**Maximum gap near the Fermi level, substitution energy and change in volume per atom for a set of point defects in crystals that contain oxygen**

The table below lists the maximum gap near the Fermi level, substitution energy and change in volume per atom of 6 point defects in crystals that contain oxygen. All values were calculated with PBEsol in the unnamed code.

| crystal | crystal structure | defect | max. gap near the Fermi level (eV) | substitution energy (eV) | change in volume (%) |
|---|---|---|---|---|---|
| LaAlO3 | R-3c | Sn-doped, cell of 40 atoms | 4.06 | 7.20 | 3.13 |
| LiTaO3 | R3c | Na-doped, cell of 40 atoms | 3.67 | 0.73 | 2.07 |
| MgSnO3 | R-3 | Ta-doped, cell of 40 atoms | 2.74 | -2.50 | 0.73 |
| K3Ta2NbO9 | P4/mmm | F-doped, cell of 60 atoms | 1.71 | -0.75 | 0.44 |
| MgZn5O6 | P3m1 | Al-doped, cell of 36 atoms | 0.84 | -2.71 | -0.01 |
| ZrO2 | rutile | Hf-doped, cell of 24 atoms | 3.62 | -0.18 | -0.23 |

There is a general tendency for a larger maximum gap near the Fermi level to go with a larger change in volume per atom. Do not expect it to hold for every pair. There are exceptions, Hf-doped ZrO2 among them. Its maximum gap near the Fermi level (3.62 eV) is larger than that of F-doped K3Ta2NbO9 (1.71 eV), while its change in volume per atom (-0.23 %) is smaller than that of F-doped K3Ta2NbO9 (0.44 %). At 3.13 %, Sn-doped LaAlO3 tops the table in change in volume per atom, while Hf-doped ZrO2 sits at the bottom with -0.23 %.